# Computed mean nearest-neighbour distance and density across crystals that contain niobium

Listed are 8 crystals that contain niobium together with their mean nearest-neighbour distance and density. The numbers come from calculations with PBEsol+U, run in SIESTA 5.4.2. The mean atomic mass is not a calculated result. It follows directly from the chemical formula.

```
crystal          mean nearest-neighbour distance (Å)  mean atomic mass (u)  density (g/cm³)
TaNbO5 (I4mm)                                  1.905                  50.6             4.46
TaNbO5 (Pmn2_1)                                1.889                  50.6             6.06
TaNbO5 (Cm)                                    1.886                  50.6             6.07
TaNbO5 (Pmm2)                                  1.886                  50.6             6.08
Nb2O5 (C2/c)                                   1.872                  38.0             5.27
Nb2MoO8 (Cmm2)                                 1.860                  37.3             4.44
TaNb2VO10 (P1)                                 1.825                  41.3             5.12
NbVO5 (Cm)                                     1.781                  32.0             4.08
```

Crystals with a larger mean nearest-neighbour distance tend to have a higher mean atomic mass as well, though the trend has exceptions. There are exceptions, Nb2O5 among them. Its mean nearest-neighbour distance (1.872 Å) is larger than that of TaNb2VO10 (1.825 Å), while its mean atomic mass (38.0 u) is lower than that of TaNb2VO10 (41.3 u). The largest mean nearest-neighbour distance in the table belongs to TaNbO5 (I4mm), at 1.905 Å. At the other end, NbVO5 has the smallest mean nearest-neighbour distance, at 1.781 Å.